**Calculated formation energy and mean nearest-neighbour distance for crystals that contain bismuth**

Below are 18 crystals that contain bismuth with their formation energy and mean nearest-neighbour distance, each calculated with SevenNet-0 using SevenNet.

| crystal | structure | formation energy (eV/atom) | mean nearest-neighbour distance (Å) |
|---|---|---|---|
| Ba4BiSb | I4mm | −0.92 | 3.529 |
| Mg3Bi2 | Pn-3m | −0.11 | 2.972 |
| InAu3BiSb | Cmmm | −0.04 | 2.869 |
| Mn2NiCuBiSb | Pmm2 | 0.05 | 2.612 |
| GaNi2Bi | Pmn2_1 | −0.18 | 2.528 |
| Bi4IBr3O4 | Pm | −1.08 | 2.505 |
| LiBiO2 | R-3m | −1.36 | 2.383 |
| KNaBi8I2O12 | Immm | −1.09 | 2.381 |
| LaPb2BiO6 | P4/mmm | −1.39 | 2.351 |
| LuY2Bi3O9 | P31m | −2.36 | 2.308 |
| Bi2O3 | R-3c | −1.24 | 2.295 |
| NaBiO3 | C2/m | −1.18 | 2.208 |
| Y2ScBiO6 | R3 | −2.96 | 2.195 |
| In3BiO6 | R3 | −1.49 | 2.185 |
| TaBiO4 | Cmmm | −2.15 | 2.061 |
| ScAlBi2O6 | I4/m | −2.19 | 2.040 |
| KTi2BiO6 | Amm2 | −2.49 | 2.005 |
| ScAl2BiO6 | R3 | −2.66 | 1.969 |

The formation energy ranges from −2.96 eV/atom for Y2ScBiO6 to 0.05 eV/atom for Mn2NiCuBiSb. The mean nearest-neighbour distance tends to be larger where the formation energy is higher. Compare Mn2NiCuBiSb and Ba4BiSb: the formation energy is 0.05 eV/atom against −0.92 eV/atom, the mean nearest-neighbour distance 2.612 Å against 3.529 Å, so Mn2NiCuBiSb combines a higher formation energy with a mean nearest-neighbour distance that is smaller. The tendency also fails for NaBiO3 and LaPb2BiO6. Although the formation energy of NaBiO3 is higher (−1.18 eV/atom against −1.39 eV/atom), its mean nearest-neighbour distance is smaller (2.208 Å against 2.351 Å for LaPb2BiO6).